**A table of density, formation energy and band gap for crystals that contain aluminium**

The values in the following table, the density, formation energy and band gap of 9 crystals that contain aluminium, were obtained from TPSS calculations in VASP 6.6.1.

```json
[
  {"crystal": "MgAlSe2I", "structure": "P2/m", "density (g/cm³)": 3.978, "formation energy (eV/atom)": -0.77, "band gap (eV)": 1.3},
  {"crystal": "Nb6AlIn", "structure": "Pm-3", "density (g/cm³)": 8.092, "formation energy (eV/atom)": -0.09, "band gap (eV)": 0.0},
  {"crystal": "TiAl2Mo", "structure": "Pmmm", "density (g/cm³)": 5.315, "formation energy (eV/atom)": -0.31, "band gap (eV)": 0.0},
  {"crystal": "TaAlN", "structure": "P4/nmm", "density (g/cm³)": 9.359, "formation energy (eV/atom)": -0.59, "band gap (eV)": 0.0},
  {"crystal": "Al2SbAs", "structure": "P-4m2", "density (g/cm³)": 3.934, "formation energy (eV/atom)": -0.28, "band gap (eV)": 0.8},
  {"crystal": "ZrAlC2", "structure": "P4/mmm", "density (g/cm³)": 5.015, "formation energy (eV/atom)": -0.13, "band gap (eV)": 0.0},
  {"crystal": "LiAlO2", "structure": "I4_1/amd", "density (g/cm³)": 3.478, "formation energy (eV/atom)": -2.80, "band gap (eV)": 6.1},
  {"crystal": "AlSb", "structure": "zinc blende", "density (g/cm³)": 4.130, "formation energy (eV/atom)": -0.13, "band gap (eV)": 1.3},
  {"crystal": "Al2InAsP2", "structure": "P3m1", "density (g/cm³)": 3.632, "formation energy (eV/atom)": -0.43, "band gap (eV)": 1.5}
]
```

- At 9.359 g/cm³, the density of TaAlN is the highest in the table. At the other end stands LiAlO2, whose density of 3.478 g/cm³ is the lowest.
- The density and the band gap largely run against each other: a higher density usually comes with a smaller band gap.
- Not every pair fits, however. Compared with Al2SbAs, AlSb has the higher density, 4.130 g/cm³ against 3.934 g/cm³, and still its band gap of 1.3 eV is larger than the 0.8 eV of Al2SbAs.